Results for crystals of space group R3m that contain tin: density and minimum direct gap

For 14 crystals of space group R3m that contain tin, the density and minimum direct gap come from calculations with r2SCAN in the unnamed code. The table collects them. The mean atomic mass comes from the formula, not from the calculations.

```
crystal    density (g/cm³)  mean atomic mass (u)  minimum direct gap (eV)
Si3Ge4Sn             4.443                  61.7                    0.174
Si5Sn3               4.065                  62.1                    0.189
Si3GeSn              3.916                  55.1                    0.223
ZnSnSbAs             5.586                  95.2                    0.298
SnTe                 6.225                 123.2                    0.390
SnPbTeS              6.772                 121.4                    0.521
SiSn                 4.485                  73.4                    0.680
ZrSnSe3              4.899                  89.4                    1.292
Ge2SnN4              6.882                  45.7                    1.459
ZrSnS3               3.860                  61.2                    1.787
SiGe4SnN8            6.413                  39.2                    2.060
ZrTiSn2O6            5.771                  47.3                    2.515
ZrSnO3               5.833                  51.6                    3.202
Si3SnO8              2.370                  27.6                    3.922
```

The data give no clear trend between the mean atomic mass and the density. Of the crystals in the table, 6 contain silicon. They average 4.282 g/cm³ in density. The remaining crystals average 5.729 g/cm³. Consider the series ZrSnO3 5.833 g/cm³, ZrSnS3 3.860 g/cm³, ZrSnSe3 4.899 g/cm³. One element moves down its group, but the density does not follow a single direction.